### Values of surface energy and mean nearest-neighbour distance across films with (110) faces

Calculations with PET-OMat-S in UPET give the surface energy and mean nearest-neighbour distance of 20 films with (110) faces, collected in the table.

```
crystal         crystal structure    film  surface energy (J/m²)  mean nearest-neighbour distance (Å)
Ti2SnBrN3(110)             P4/mmm   4.3 Å                 -0.188                               2.1117
MgTi(110)               CsCl type  11.8 Å                  1.214                               2.8632
MnAlNi2(110)              Heusler   4.0 Å                  1.769                               2.4523
Ti(110)                       fcc   8.6 Å                  1.776                               2.7971
Al7Co(110)                   P2/m   4.8 Å                  0.714                               2.5556
BaS(110)                rock salt  11.4 Å                  0.656                               3.1191
ScInCu2(110)              Heusler   9.1 Å                  1.262                               2.7318
YBi(110)                rock salt  13.2 Å                  0.887                               3.1242
VRu(110)                CsCl type  16.8 Å                  2.173                               2.5490
PbBi(110)                  P4/mmm  15.0 Å                  0.279                               3.4612
TiAlCoRh(110)                P4mm   8.5 Å                  1.714                               2.4865
CdSe(110)             zinc blende   4.3 Å                  0.214                               2.6049
ZnSe(110)             zinc blende  10.0 Å                  0.311                               2.4429
MnCoPd2(110)                 Pmmm   6.7 Å                  1.457                               2.6144
ScAg(110)               CsCl type   4.9 Å                  1.019                               2.7966
FeCo3B2(110)                 Fmm2   5.5 Å                  2.642                               2.0321
BaFe2S3(110)                 Cmcm   6.8 Å                  0.197                               2.3550
Nb(110)                       bcc   7.0 Å                  2.024                               2.7955
In2O3(110)                   C2/m  12.7 Å                  1.125                               2.0761
Mn2CdSi(110)               P4/mmm   7.7 Å                  1.073                               2.5218
```

The surface energy varies without a discernible dependence on the mean nearest-neighbour distance. At the extremes of mean nearest-neighbour distance lie PbBi(110), with 3.4612 Å, and FeCo3B2(110), with 2.0321 Å.